Density and formation energy of crystals that contain silicon

This table covers density and formation energy for 9 crystals that contain silicon. The numbers come from calculations. They were run in VASP with optPBE-vdW. The mean atomic mass is known from the formula alone. The calculations do not produce it.

```
crystal    structure  density (g/cm³)  mean atomic mass (u)  formation energy (eV/atom)
Ru2SiGe3        P3m1             7.06                 74.69                        0.18
SiGe3Sn2        P3m1             4.86                 80.57                        0.09
SiGe3          P-4m2             4.43                 61.49                        0.02
Ni3IrSi8       Pm-3m             5.80                 49.41                       -0.30
TiCoSiGe      Pmn2_1             6.21                 51.88                       -0.34
SiTeS           Ima2             3.24                 62.58                       -0.35
TiPdSiGe      Pmn2_1             6.73                 63.75                       -0.36
CaCoNiSi2      I-4m2             4.62                 42.77                       -0.60
SiS2            Ibam             2.00                 30.74                       -0.76
```

Ru2SiGe3 has the highest formation energy in the table, at 0.18 eV/atom. SiS2 has the lowest, at -0.76 eV/atom. The formation energy tends to follow the mean atomic mass. Crystals whose mean atomic mass is higher mostly have a formation energy that is higher. An exception is TiPdSiGe compared with Ni3IrSi8. Its mean atomic mass is higher: 63.75 u versus 49.41 u. Its formation energy is lower: -0.36 eV/atom versus -0.30 eV/atom. Split the table into two groups. The 5 crystals that contain germanium have a mean formation energy of -0.08 eV/atom. The rest average -0.50 eV/atom.